### A table of mean nearest-neighbour distance, formation energy and density for crystals of space group P6/mmm that contain silicon

For 11 crystals of space group P6/mmm that contain silicon, the mean nearest-neighbour distance, formation energy and density were computed with PBEsol in Quantum ESPRESSO, and the results appear in the table. Unlike the other columns, the mean atomic mass required no calculation beyond the formula.

```
crystal     mean atomic mass (u)  mean nearest-neighbour distance (Å)  formation energy (eV/atom)  density (g/cm³)
BaNbIr6Si4                124.66                               2.5314                      -0.429            12.84
HfPt6Si6                  116.73                               2.4893                      -0.441            12.68
WSi2                       80.00                               2.5120                       0.246             9.68
TaSi2                      79.04                               2.5540                      -0.080             9.10
LaRu3Si2                   83.05                               2.5553                      -0.645             8.45
YRu3Si2                    74.71                               2.5309                      -0.673             7.90
HfCo6Si6                   53.89                               2.3486                      -0.652             7.70
YAg3Si2                    78.11                               2.6967                      -0.153             7.14
LaIn3Si2                   89.92                               2.9585                      -0.010             6.37
LaZn3Si2                   65.20                               2.6537                      -0.212             6.17
LaMg3Si2                   44.67                               2.8398                      -0.209             3.47
```

Crystals with a higher density mostly had a smaller mean nearest-neighbour distance. Not every pair followed this tendency. BaNbIr6Si4 had the higher density (12.84 g/cm³ against 7.70 g/cm³ for HfCo6Si6), yet its mean nearest-neighbour distance was larger: 2.5314 Å against 2.3486 Å. The largest mean nearest-neighbour distance belonged to LaIn3Si2 (2.9585 Å), the smallest to HfCo6Si6 (2.3486 Å).